The table below lists the formation energy and band gap of 10 crystals of space group C2, calculated at the PBEsol level with GPAW. Mean atomic mass is included for reference. It is set by the formula and is not a calculated quantity.

```
crystal	formation energy (eV/atom)	band gap (eV)	mean atomic mass (u)
Ge4SnPb	0.17	0.000	102.74
In2AgAuSn6	-0.07	0.000	124.67
Te8O	-0.09	0.298	115.20
Tl2Fe2Ni2Te3S	-0.15	0.000	105.27
AlGaInSb2As	-0.16	0.218	88.33
WSnS5	-0.24	0.212	66.12
LiAgP2S6	-0.39	1.164	36.91
HfW2O6	-2.13	0.284	71.35
HfSi2Ge2Sn3O16	-2.13	2.056	41.33
CdSi2SnO7	-2.20	2.742	36.30
```

On the whole, crystals with a higher formation energy also have a higher mean atomic mass. Ge4SnPb and Te8O are an exception: the formation energy of Ge4SnPb is higher (0.17 eV/atom against -0.09 eV/atom), but its mean atomic mass of 102.74 u is lower than that of Te8O (115.20 u). Averaged over the 4 crystals that contain oxygen, the formation energy is -1.64 eV/atom. For the others the mean is -0.14 eV/atom. For formation energy, the extremes are Ge4SnPb at 0.17 eV/atom and CdSi2SnO7 at -2.20 eV/atom, the former being the highest and the latter the lowest in the table.